Calculations with RPBE in SIESTA 5.4.2 have given us the maximum atomic spin moment and maximum gap near the Fermi level of 10 point defects in crystals that contain oxygen, which are set out in the table below. Structural relaxation had already been carried out with PBEsol before these values were calculated.

\begin{tabular}{lrrrr}
\hline
crystal & crystal structure & defect & max. spin moment of an atom (μB) & max. gap near the Fermi level (eV) \\
\hline
Na2SO4 & Cmcm & Na vacancy (6-fold site), cell of 27 atoms & 0.13 & 5.59 \\
YTaO4 & P2/c & H interstitial, cell of 25 atoms & 0.44 & 3.90 \\
Hf3TiO8 & I-42m & Ta-doped, cell of 24 atoms & 0.42 & 3.27 \\
Zn2AlGa3O8 & R-3m & Zn vacancy, cell of 27 atoms & 0.49 & 2.93 \\
BaHgO2 & R-3m & Hg vacancy, cell of 27 atoms & 0.83 & 2.47 \\
BaTiO3 & Amm2 & Ti vacancy, cell of 29 atoms & 0.45 & 2.46 \\
NaV3O8 & P2\_1/m & O vacancy (site 6 of 8), cell of 47 atoms & 0.90 & 1.60 \\
InGaZnO4 & R3m & Cd-doped, cell of 28 atoms & 0.23 & 1.19 \\
ZnO & wurtzite & Mn-doped, cell of 36 atoms & 4.45 & 0.61 \\
NiO & R-3m & Ni vacancy, cell of 27 atoms & 1.39 & 0.44 \\
\hline
\end{tabular}

The table suggests that a larger maximum gap near the Fermi level goes, more often than not, with a smaller maximum atomic spin moment. The comparison between the Zn vacancy in Zn2AlGa3O8 and Cd-doped InGaZnO4 runs the other way. Although the maximum gap near the Fermi level of the Zn vacancy in Zn2AlGa3O8 is larger, at 2.93 eV against 1.19 eV, its maximum atomic spin moment is larger, at 0.49 μB against 0.23 μB. The largest maximum gap near the Fermi level in the table belongs to the Na vacancy in Na2SO4 (5.59 eV), and the smallest to the Ni vacancy in NiO (0.44 eV).